Ran 11 point defects in crystals that contain lithium in VASP 6.6.1 with PBEsol. The table lists the resulting density of states near the Fermi level, change in volume per atom and distance to the site's neighbours.

```
crystal     crystal structure                                                               defect  DOS within 0.4 eV of the Fermi level (states/eV per atom)  change in volume (%)  mean distance to neighbours (Å)
LiCoAs                 P4/nmm                                                             12.5% Ga                                                        0.7                 0.296                             2.65
LiFeP                  P4/nmm                                                               25% Cu                                                        0.6                -4.317                             2.66
Li2MgMnPd4               R-3m                                                               25% In                                                        0.4                 7.409                             2.87
Li6AlCu                 P-6m2                                                             5.56% Ag                                                        0.4                -1.800                             2.77
Li3Ag                P6_3/mmc                                                               25% Pd                                                        0.4                -3.140                             2.77
LiBi                   P4/mmm                                           Ag-doped, cell of 32 atoms                                                        0.3                -1.573                             3.11
Li3Pb                   Fm-3m                                           In-doped, cell of 32 atoms                                                        0.3                -0.141                             2.88
Li2CdAu               Heusler                                           In-doped, cell of 32 atoms                                                        0.3                 0.620                             2.75
Li9Al4                   C2/m                                           Ga-doped, cell of 26 atoms                                                        0.3                -0.966                             2.90
LiInO                  P4/mmm  Cd-doped, −1.5% biaxial strain in the (001) plane, cell of 24 atoms                                                        0.2                 0.222                             2.36
Li4CuAgBi2                R3m                                                               25% Sn                                                        0.1                -2.862                             2.97
```

Change in volume per atom runs from -4.317 % for LiFeP with 25% Cu up to 7.409 % for Li2MgMnPd4 with 25% In. Distance to the site's neighbours shows no clear dependence on change in volume per atom in these rows.